# Computed band gap and effective electron mass of crystals of space group Cm

Listed here are 14 crystals of space group Cm with their band gap and effective electron mass. These are calculated values, obtained with vdW-DF-cx in SIESTA, not measurements. Unlike the other columns, the mean atomic mass was not calculated but simply taken from the formula. The calculations say nothing about whether each of these crystals can actually be made, and some of them exist only on paper.

```
crystal	band gap (eV)	mean atomic mass (u)	electron mass (mₑ)
Sc2SiGeO7	4.5	27.51	2.432
MnCdS2	0.6	57.87	1.807
CaSn3O4	1.1	57.53	0.695
Sc2Al3InN6	1.6	30.81	0.546
Sc2AlGaO6	3.8	28.26	0.465
GaAlP2	1.6	39.66	0.303
Cs2Y2Hg2Se3S3	1.7	98.16	0.265
GaAlN2	2.9	31.18	0.236
AlGaIn2O6	1.6	42.23	0.215
Mg2ZnHgTe4	1.1	103.12	0.102
In4TeSeS2	0.5	91.25	0.102
Cd3TeSeS	0.5	95.98	0.069
Cd4TeSe3	0.5	101.77	0.060
GaAlSb2	0.4	85.06	0.045
```

As a rule, crystals with a larger effective electron mass have a lower mean atomic mass, though the tendency is not strict. One exception is MnCdS2. Its effective electron mass is larger than that of GaAlN2 (1.807 mₑ against 0.236 mₑ), yet its mean atomic mass is higher (57.87 u against 31.18 u). The same departure from the tendency also appears for Mg2ZnHgTe4 and GaAlSb2: the effective electron mass of Mg2ZnHgTe4 is larger (0.102 mₑ versus 0.045 mₑ), but its mean atomic mass is higher, at 103.12 u compared with 85.06 u. The effective electron mass ranges from 0.045 mₑ for GaAlSb2 to 2.432 mₑ for Sc2SiGeO7.